Table of calculated maximum atomic spin moments for crystals that contain tin

Calculations with r2SCAN+rVV10 in VASP 6.6.1 were carried out for 11 crystals that contain tin. The table gives the resulting maximum atomic spin moments. Prior to these calculations, all structures were relaxed with rev-vdW-DF2. The mean atomic mass requires no calculation of the crystal, as it is fixed by the chemical formula.

| crystal | max. spin moment of an atom (μB) | mean atomic mass (u) |
|---|---|---|
| CuGe2SnO5 (P3m1) | 0.2 | 45.3 |
| ZrVSnS6 (P3m1) | 1.4 | 50.4 |
| MnSnN2 (P3m1) | 3.0 | 50.4 |
| MnSnS3 (R3m) | 3.5 | 54.0 |
| MoSnCl4 (P2/m) | 1.9 | 59.4 |
| CuSn3O4 (Fmm2) | 0.6 | 60.5 |
| ZnCuSn6O8 (I4mm) | 0.6 | 60.6 |
| VSnSe2S2 (Pm) | 1.2 | 65.3 |
| NiSnP2Se6 (C2) | 1.3 | 71.3 |
| VPtSnSe6 (P3m1) | 1.7 | 93.2 |
| ReSnSe4 (P-3m1) | 2.3 | 103.5 |

In this table, the maximum atomic spin moment shows no clear dependence on the mean atomic mass. Averaged over the 3 crystals that contain oxygen, the maximum atomic spin moment is 0.5 μB. For the others, the average is 2.0 μB. The maximum atomic spin moment ranges from 0.2 μB for CuGe2SnO5 to 3.5 μB for MnSnS3.